This table gathers Debye temperature, elastic constant C12 and longitudinal speed of sound for 15 crystals of three elements. All of them came from PET-MAD-S 1.6+D3(BJ) calculations run in UPET.

| crystal | elastic Debye temperature (K) | C12 (GPa) | longitudinal speed of sound (km/s) |
|---|---|---|---|
| ZnMoN2 (P6_3/mmc) | 638.43 | 181.1 | 7.575 |
| MgGeN2 (R-3m) | 845.70 | 145.1 | 8.793 |
| Al5GaN6 (P31m) | 862.67 | 124.8 | 9.767 |
| Al5AsN4 (I-4) | 757.63 | 98.8 | 9.174 |
| Ga2CdS4 (spinel) | 300.66 | 79.0 | 5.163 |
| HfSiSe (P4/nmm) | 363.37 | 71.1 | 4.768 |
| GaBN2 (P-4m2) | 936.19 | 62.8 | 9.752 |
| Cd6SeS5 (P3m1) | 192.34 | 54.4 | 3.991 |
| NaHgSb (P6_3/mmc) | 158.88 | 52.5 | 2.753 |
| Hg3SeS2 (P3m1) | 140.96 | 48.6 | 3.009 |
| AlGa4P5 (I-4) | 438.18 | 47.9 | 6.215 |
| Zn2TeSe (R3m) | 247.18 | 36.5 | 4.033 |
| LiGaS2 (I-42d) | 349.11 | 32.6 | 5.200 |
| Ag4I3Cl (Pm-3m) | 152.15 | 28.9 | 2.952 |
| Al2InBi3 (I-4m2) | 190.14 | 19.1 | 3.360 |

The elastic constant C12 ranged from 19.1 GPa for Al2InBi3 to 181.1 GPa for ZnMoN2. Crystals with a higher Debye temperature mostly had a higher elastic constant C12 as well. One exception was GaBN2 compared with ZnMoN2. Its Debye temperature was higher, at 936.19 K versus 638.43 K, but its elastic constant C12, at 62.8 GPa, was lower than the 181.1 GPa of ZnMoN2. Averaged over the 5 crystals that contain nitrogen, the elastic constant C12 came to 122.5 GPa. For the others it was 47.1 GPa.